Work function and energy above the bulk across sheets that contain titanium

Here are the work function and energy above the bulk of 14 sheets that contain titanium, as obtained from LDA calculations with CP2K.

```
crystal            form  work function (eV)  energy above the bulk (J/m²)
Ti2Te2C        3 layers               4.627                           0.3
TiTeSe     single layer               5.052                           0.3
TiTe2      single layer               5.069                           0.3
ZrTiTe4    single layer               5.112                           0.3
TiBrO      single layer               5.133                           0.2
ZrTiPTe2   single layer               5.241                           0.3
ZrTiSe4    single layer               5.454                           0.3
TiSe2          3 layers               5.483                           0.3
TiIN       single layer               5.496                           0.2
TiSnSe4        2 layers               5.825                           0.2
TiS2           5 layers               5.925                           0.4
TiMoS4     single layer               6.250                           0.4
TiSnS4         2 layers               6.429                           0.3
ZrTiSn2S8  single layer               6.547                           0.2
```

The energy above the bulk does not follow the work function in any clear way across these crystals.